Defect formation energy and maximum shift of a host atom in a set of point defects in crystals that contain scandium

Here we have 16 point defects in crystals that contain scandium, and for each of them the defect formation energy and maximum shift of a host atom as calculated with LDA. The calculations were run in VASP 6.6.1.

| crystal | crystal structure | defect | defect formation energy (eV) | max. shift of a host atom (Å) |
|---|---|---|---|---|
| YScInN3 | P3m1 | Sc-on-In antisite, cell of 24 atoms | -4.3 | 0.06 |
| ScBe5 | P6/mmm | N interstitial, cell of 37 atoms | -1.0 | 0.19 |
| Sc2ZrAs2Se2 | Pmmm | Sc-on-Se antisite (next to 2 Sc and 2 Zr), cell of 28 atoms | -0.9 | 0.16 |
| Li5ScTeN2 | P4/mmm | Li interstitial, cell of 37 atoms | -0.2 | 0.99 |
| ScZr2C3 | I4/mmm | B interstitial, cell of 31 atoms | -0.1 | 0.30 |
| ScInCu2O4 | P-3m1 | In-on-Cu antisite, cell of 32 atoms | 0.3 | 0.25 |
| YScSi2O7 | C2 | Li interstitial, cell of 34 atoms | 1.1 | 0.37 |
| ScBiTeSeS | – | Te-on-S antisite (next to 2 Bi and 4 Sc), sheet, cell of 20 atoms | 1.3 | 0.26 |
| KSc3VP4 | P-43m | V vacancy, cell of 35 atoms | 1.4 | 0.17 |
| YSc4InN6 | Cmmm | N vacancy (site 2 of 4), cell of 23 atoms | 2.3 | 0.10 |
| ScN | rock salt | N interstitial, cell of 33 atoms | 3.6 | 0.59 |
| YScN2 | C2/m | N vacancy (next to 3 Sc and 3 Y), cell of 23 atoms | 3.9 | 0.11 |
| ScAlInN3 | P3m1 | Al vacancy, cell of 23 atoms | 7.8 | 0.17 |
| ScZnGaO4 | R3m | Ga vacancy, cell of 27 atoms | 9.0 | 0.80 |
| YSc2N3 | P4/mmm | Y vacancy, cell of 47 atoms | 9.4 | 0.11 |
| YSc5N6 | P-3m1 | Sc vacancy (site 3 of 3), cell of 35 atoms | 10.3 | 0.17 |

Of all the crystals listed, the Li interstitial in Li5ScTeN2 has the largest maximum shift of a host atom (0.99 Å) and the Sc-on-In antisite in YScInN3 the smallest (0.06 Å). The defect formation energy and the maximum shift of a host atom do not appear to be connected in any evident way here. The 6 crystals that contain yttrium have a mean maximum shift of a host atom of 0.15 Å, the others one of 0.39 Å. The defects carry no charge, and the energies assume that atoms are exchanged with the pure elements.